Maximum atomic spin moment and shear modulus of crystals that contain oxygen

Listed below are 12 crystals that contain oxygen with their maximum atomic spin moment and shear modulus, all calculated with HSE06 using the unnamed code.

```json
[
  {"crystal": "SrMnWO6", "structure": "P312", "max. spin moment of an atom (μB)": 2.8, "shear modulus (GPa)": 51},
  {"crystal": "Ca2AlRuO6", "structure": "Fm-3m", "max. spin moment of an atom (μB)": 1.8, "shear modulus (GPa)": 112},
  {"crystal": "Ba2AlRuO6", "structure": "Fm-3m", "max. spin moment of an atom (μB)": 1.8, "shear modulus (GPa)": 102},
  {"crystal": "SrYFe2O5", "structure": "P4/mmm", "max. spin moment of an atom (μB)": 3.9, "shear modulus (GPa)": 73},
  {"crystal": "Gd3GaO6", "structure": "R3", "max. spin moment of an atom (μB)": 6.9, "shear modulus (GPa)": 58},
  {"crystal": "Sr2MnO3", "structure": "Immm", "max. spin moment of an atom (μB)": 3.3, "shear modulus (GPa)": 63},
  {"crystal": "HfVSn2O8", "structure": "Immm", "max. spin moment of an atom (μB)": 0.9, "shear modulus (GPa)": 107},
  {"crystal": "GdGa3O6", "structure": "R3", "max. spin moment of an atom (μB)": 6.9, "shear modulus (GPa)": 74},
  {"crystal": "CaYFe2O5", "structure": "P4/mmm", "max. spin moment of an atom (μB)": 3.9, "shear modulus (GPa)": 62},
  {"crystal": "BaCaAlRuO6", "structure": "F-43m", "max. spin moment of an atom (μB)": 1.8, "shear modulus (GPa)": 109},
  {"crystal": "VSnO4", "structure": "Cmmm", "max. spin moment of an atom (μB)": 0.9, "shear modulus (GPa)": 123},
  {"crystal": "SrMnSO6", "structure": "P312", "max. spin moment of an atom (μB)": 2.7, "shear modulus (GPa)": 68}
]
```

A higher shear modulus mostly goes with a smaller maximum atomic spin moment in this table. An exception appears when GdGa3O6 is compared with SrMnWO6. With a shear modulus of 74 GPa against 51 GPa, GdGa3O6 has the higher shear modulus, while its maximum atomic spin moment (6.9 μB) is larger than that of SrMnWO6 (2.8 μB). A similar shear modulus does not imply a similar maximum atomic spin moment: SrYFe2O5 and GdGa3O6 have shear moduli of 73 GPa and 74 GPa but maximum atomic spin moments of 3.9 μB and 6.9 μB.